# Calculated Young's modulus and Poisson's ratio for crystals that contain dysprosium

Here are 8 crystals that contain dysprosium with their Young's modulus and Poisson's ratio. These values come from PET-OMat-S calculations run in UPET 0.3.1.

| crystal | structure | Young's modulus (GPa) | Poisson's ratio |
|---|---|---|---|
| DyLuIr6B4 | P6/mmm | 304.8 | 0.2976 |
| DyFeCo4 | P-6m2 | 154.2 | 0.3067 |
| DyFePt4 | P-6m2 | 144.8 | 0.3518 |
| DyZrHf2 | Pmm2 | 129.3 | 0.2276 |
| CeDyFe2Si2 | P4mm | 118.1 | 0.2836 |
| DyPtBi | half-Heusler | 113.8 | 0.2793 |
| DyFePd4 | P-6m2 | 113.3 | 0.3536 |
| DyLuZn17 | R3m | 111.3 | 0.2651 |

Poisson's ratio and Young's modulus don't seem to be connected in any obvious way here. Among the 4 crystals that contain iron, the mean Poisson's ratio is 0.3239. The remaining crystals give 0.2674.